Results for films that contain aluminium: net spin moment per atom, surface energy and mean nearest-neighbour distance

For 6 films that contain aluminium, net spin moment per atom, surface energy and mean nearest-neighbour distance were calculated with PBEsol in the unnamed plane-wave code and are tabulated below.

| crystal | crystal structure | film | net moment per atom (μB) | surface energy (J/m²) | mean nearest-neighbour distance (Å) |
|---|---|---|---|---|---|
| EuAl2GaAs(11-20) | P3m1 | 4.2 Å | 1.40 | 0.8 | 2.6162 |
| AlGaFe3(10-11) | R-3m | 16.7 Å | 1.06 | 2.1 | 2.4216 |
| Y2Mn2AlSb(010) | Amm2 | 5.9 Å | 0.99 | 1.4 | 2.6882 |
| YMnAl(100) | P4/nmm | 6.3 Å | 0.74 | 1.5 | 2.5664 |
| AlCo2Cu(001) | C2/c | 6.2 Å | 0.64 | 1.8 | 2.4118 |
| V2AlFe3(110) | P4/mmm | 8.0 Å | 0.00 | 2.7 | 2.3473 |

A larger mean nearest-neighbour distance mostly goes with a lower surface energy. This does not hold for AlGaFe3(10-11) and AlCo2Cu(001). Although AlGaFe3(10-11) has the larger mean nearest-neighbour distance (2.4216 Å against 2.4118 Å), its surface energy of 2.1 J/m² is higher than the 1.8 J/m² of AlCo2Cu(001).